Table of formation energy and elastic constant C12 for crystals that contain aluminium

I ran PET-MAD-S 1.6+D3(BJ) calculations in UPET for 16 crystals that contain aluminium. The table gives their formation energy and elastic constant C12.

\begin{tabular}{lrrr}
\hline
crystal & structure & formation energy (eV/atom) & C12 (GPa) \\
\hline
AlAs & wurtzite & -0.5890 & 49 \\
AlGaAg2Se4 & I-4 & -0.6223 & 51 \\
AlGaInSb3 & P3m1 & -0.1976 & 31 \\
Al2BP2N & P3m1 & -0.5962 & 38 \\
Al2AsPSe4S4 & P-4 & -0.5541 & 1 \\
AlGa3Sb3As & R3m & -0.2792 & 36 \\
AlAsSe2S2 & P-4 & -0.4899 & 1 \\
AlAs & zinc blende & -0.5979 & 53 \\
Al3GaIn2N6 & P31m & -0.9347 & 127 \\
Sc4AlN5 & I4/mmm & -2.0894 & 70 \\
AlGa4Sb5 & I-4 & -0.2146 & 33 \\
Al2SeS & R3m & -0.9258 & 30 \\
ZnAlBiS4 & I-4 & -0.8263 & 48 \\
AlGa2P3 & P3m1 & -0.5857 & 49 \\
Al3Ga2As5 & R3m & -0.5370 & 42 \\
Al5GaN6 & P31m & -1.5316 & 125 \\
\hline
\end{tabular}

4 crystals in the table contain nitrogen. Their mean elastic constant C12 is 90 GPa, against 35 GPa for the others. Crystals with a higher elastic constant C12 mostly have a lower formation energy. It is a tendency, not a strict rule. AlGa2P3 is one case that doesn't fit. Its elastic constant C12 of 49 GPa is higher than the 30 GPa of Al2SeS. Its formation energy of -0.5857 eV/atom is higher than the -0.9258 eV/atom of Al2SeS.